Table of volume per atom and density for crystals of four elements

For 9 crystals of four elements, the table gives the volume per atom and density as calculated with r2SCAN+rVV10 in the unnamed plane-wave code. The mean atomic mass needs no calculation, since the formula fixes it.

```
crystal,structure,mean atomic mass (u),volume per atom (Å³),density (g/cm³)
Ba2SrTi3O9,P-3m1,43.3,12.370,5.8
Cs2NaCoF6,R-3m,46.2,16.489,4.6
HfZn2SnO6,R3,52.4,11.362,7.7
AlGaAg2S4,I-4,55.1,21.081,4.3
Ta2NiP3F3,Cm,63.4,16.090,6.5
ZrHfSi2S2,P4mm,65.0,16.745,6.4
TiAlCuPt,F-43m,83.4,14.159,9.8
Zn5CdTe3Se3,P3m1,88.3,26.193,5.6
Y2NiPtSb2,P-4m2,112.5,22.276,8.4
```

Most crystals that have a larger volume per atom also show a higher mean atomic mass. The tendency does not hold for AlGaAg2S4 and TiAlCuPt. With 21.081 Å³ against 14.159 Å³, AlGaAg2S4 has the larger volume per atom, yet its mean atomic mass (55.1 u) is lower than that of TiAlCuPt (83.4 u). The table places Zn5CdTe3Se3 at one end of the volume per atom range, with 26.193 Å³, and HfZn2SnO6 at the other, with 11.362 Å³. The calculations do not establish that each crystal can be made, and a few of them exist only on paper.